### Table: minimum optical phonon frequency and minimum direct gap for crystals that contain germanium

All values below come from PBE calculations in GPAW and give the minimum optical phonon frequency and minimum direct gap of 14 crystals that contain germanium.

```json
[
  {"crystal": "MoGePbO6 (P312)", "min. optical phonon at Γ (cm⁻¹)": -98, "minimum direct gap (eV)": 0.716},
  {"crystal": "TiGe2O6 (C222)", "min. optical phonon at Γ (cm⁻¹)": -81, "minimum direct gap (eV)": 3.844},
  {"crystal": "Ba6SiGeI4 (Fdd2)", "min. optical phonon at Γ (cm⁻¹)": 26, "minimum direct gap (eV)": 0.242},
  {"crystal": "Ge2Sn2Te3Se (Cm)", "min. optical phonon at Γ (cm⁻¹)": 37, "minimum direct gap (eV)": 0.448},
  {"crystal": "GeSe2 (I-42d)", "min. optical phonon at Γ (cm⁻¹)": 47, "minimum direct gap (eV)": 1.680},
  {"crystal": "GeSnTe2 (R3m)", "min. optical phonon at Γ (cm⁻¹)": 60, "minimum direct gap (eV)": 0.545},
  {"crystal": "SiGe (Ama2)", "min. optical phonon at Γ (cm⁻¹)": 68, "minimum direct gap (eV)": 0.407},
  {"crystal": "Si6GeSn (P-42m)", "min. optical phonon at Γ (cm⁻¹)": 82, "minimum direct gap (eV)": 0.155},
  {"crystal": "Si5Ge (Pmma)", "min. optical phonon at Γ (cm⁻¹)": 82, "minimum direct gap (eV)": 0.716},
  {"crystal": "SiGe2 (C2/m)", "min. optical phonon at Γ (cm⁻¹)": 85, "minimum direct gap (eV)": 0.723},
  {"crystal": "GeSn3O8 (R-3)", "min. optical phonon at Γ (cm⁻¹)": 89, "minimum direct gap (eV)": 0.637},
  {"crystal": "Si5Ge (P31m)", "min. optical phonon at Γ (cm⁻¹)": 90, "minimum direct gap (eV)": 0.743},
  {"crystal": "SrGaGeH (P3m1)", "min. optical phonon at Γ (cm⁻¹)": 108, "minimum direct gap (eV)": 0.401},
  {"crystal": "Si3Ge (P-4m2)", "min. optical phonon at Γ (cm⁻¹)": 123, "minimum direct gap (eV)": 0.684}
]
```

Sorted by minimum direct gap, the crystals show no clear pattern in minimum optical phonon frequency. Negative entries in the table mark imaginary frequencies. They show that this form of the structure is not stable.